# Distance to the site's neighbours and change in volume per atom of zinc-doped crystals

Calculated values of distance to the site's neighbours and change in volume per atom for 10 zinc-doped crystals follow. All runs used r2SCAN in the unnamed code.

```
crystal,crystal structure,defect,mean distance to neighbours (Å),change in volume (%)
MgB4,Pnma,"Zn-doped, cell of 40 atoms",2.0260,3.67
Ba2In2O5,Ima2,"Zn-doped, cell of 36 atoms",2.1816,-1.71
SiGe,zinc blende,"Zn-doped, cell of 54 atoms",2.4155,0.19
CdGeAs2,I-42d,"Zn-doped, cell of 40 atoms",2.4976,-1.09
Ga2TeSe2,I4_1md,"Zn-doped, cell of 40 atoms",2.5180,-0.23
Ga4CdBi4S,Cm,"Zn-doped, cell of 30 atoms",2.6841,-0.64
CaLiSn,P-6m2,"Zn-doped, cell of 36 atoms",2.7758,-0.73
GaAg3,Cu3Au type,"Zn-doped, cell of 32 atoms",2.8696,-0.54
InSn,CsCl type,"Zn-doped, cell of 32 atoms",2.9001,-0.36
AlAg6Bi,Pmm2,"Zn-doped, cell of 32 atoms",2.9230,-0.16
```

The largest change in volume per atom belongs to Zn-doped MgB4, the smallest to Zn-doped Ba2In2O5. Change in volume per atom and distance to the site's neighbours show no clear relation in this table.